The surface energy and mean nearest-neighbour distance of 17 films with (101) faces were calculated with EAM. The program was LAMMPS 22 Jul 2025. The results are in the table.

\begin{tabular}{lrrrr}
\hline
crystal & crystal structure & film & surface energy (J/m²) & mean nearest-neighbour distance (Å) \\
\hline
W4Mo3(101) & I4/mmm & 9.3 Å & 2.86 & 2.711 \\
Ta5W4Mo(101) & P4/mmm & 12.6 Å & 2.66 & 2.756 \\
WMo8(101) & I4/mmm & 8.9 Å & 2.57 & 2.693 \\
Ta3WMo2(101) & P4/mmm & 6.1 Å & 2.56 & 2.735 \\
CoPt(101) & P4/mmm & 13.1 Å & 2.41 & 2.583 \\
Ta2Ni(101) & I4/mcm & 7.5 Å & 2.28 & 2.544 \\
Ta2Co(101) & I4/mcm & 7.7 Å & 2.27 & 2.557 \\
NiMo(101) & P4/nmm & 10.9 Å & 2.08 & 2.536 \\
Zr2Ni(101) & I4/mcm & 6.0 Å & 1.90 & 2.671 \\
FeNi(101) & P4/mmm & 10.3 Å & 1.54 & 2.491 \\
AlCu(101) & P4/mmm & 10.7 Å & 1.50 & 2.567 \\
Al3Cu2(101) & I4/mmm & 5.4 Å & 1.37 & 2.523 \\
Al2Cu(101) & I4/mcm & 3.7 Å & 1.30 & 2.531 \\
Cu2Ag3(101) & P4/nmm & 11.2 Å & 1.24 & 2.663 \\
TiAu4(101) & I4/m & 10.1 Å & 1.18 & 2.766 \\
AuPt(101) & P4/mmm & 3.7 Å & 1.16 & 2.712 \\
AgAu(101) & P4/mmm & 9.4 Å & 0.95 & 2.767 \\
\hline
\end{tabular}

Of all the crystals, W4Mo3(101) has the highest surface energy. It is 2.86 J/m². At the other end stands AgAu(101), with 0.95 J/m². Sort the crystals by mean nearest-neighbour distance. The surface energy then rises and falls without a clear trend. On average, the surface energy is 2.66 J/m² for the crystals that contain tungsten, of which there are 4. It is 1.63 J/m² for the rest.